This exercise uses 13 crystals of two elements. Their Fermi velocities come from calculations with PBE in SIESTA. The atomic positions and cells had already been relaxed with PBEsol. The mean atomic mass is not a calculated result. It follows from the formula.

```
crystal   structure  mean atomic mass (u)  mean Fermi velocity (×10⁵ m/s)
TiO       NiAs type                    32                            1.99
TiPd3    Cu3Au type                    92                            2.53
ZrSe2      fluorite                    83                            3.22
NbN        wurtzite                    53                            3.27
FeNi           R-3m                    57                            3.66
MnCo         P4/mmm                    57                            3.85
NiMo         P4/mmm                    77                            3.92
AlIr      CsCl type                   110                            4.66
NiCu3          Pmmm                    62                            5.01
AuPd           R-3m                   152                            5.22
TiW3         P4/mmm                   150                            6.06
GeSn      NiAs type                    96                            9.97
Ga3Au          Amm2                   102                           10.66
```

As a rule, the mean atomic mass is higher in the crystals whose Fermi velocity is higher. The rule is not strict. MnCo has a higher Fermi velocity than TiPd3 (3.85 ×10⁵ m/s against 2.53 ×10⁵ m/s). Yet its mean atomic mass is lower: 57 u against 92 u. Of all the crystals, Ga3Au has the highest Fermi velocity. It is 10.66 ×10⁵ m/s. At the other end stands TiO, with 1.99 ×10⁵ m/s.